## Results for crystals of space group P2 that contain oxygen: band gap and formation energy

Below, the band gap and formation energy are listed for 12 crystals of space group P2 that contain oxygen. These values were obtained from calculations with PBE in VASP. The mean atomic mass in the table was not calculated but follows from the formula of each crystal.

```
crystal      mean atomic mass (u)  band gap (eV)  formation energy (eV/atom)
InCu3O2                     56.24           0.00                       -0.44
Li2MnFeO4                   23.58           0.00                       -1.71
AlAuMo2O8                   45.32           0.50                       -1.76
AlAgMo2O8                   37.90           1.02                       -1.88
AlCuMo2O8                   34.20           0.57                       -1.96
Ta4SbAs3O16                 55.26           2.87                       -2.17
Ta4Sb3AsO16                 59.17           2.98                       -2.23
HfTa2NiO8                   60.59           1.29                       -2.67
TiVO4                       27.13           0.00                       -2.68
HfTi2SnO8                   43.41           3.05                       -2.80
Hf2TiSnO8                   54.30           3.05                       -2.93
LuScTaNbO8                  51.81           3.71                       -3.20
```

When one element is exchanged for heavier members of the same group, as in AlCuMo2O8 0.57 eV, AlAgMo2O8 1.02 eV, AlAuMo2O8 0.50 eV, the band gap does not rise or fall throughout. The formation energy and the band gap broadly run in opposite directions: the crystals with a higher formation energy mostly have a smaller band gap.

Against this tendency, AlAgMo2O8 has a higher formation energy than TiVO4 (-1.88 eV/atom against -2.68 eV/atom) and still a larger band gap (1.02 eV against 0.00 eV). For the 4 crystals that contain tantalum, the mean band gap is 2.71 eV. For the remaining ones, it is 1.02 eV.

These results say nothing about whether each crystal can be made, and some of the crystals exist only on paper.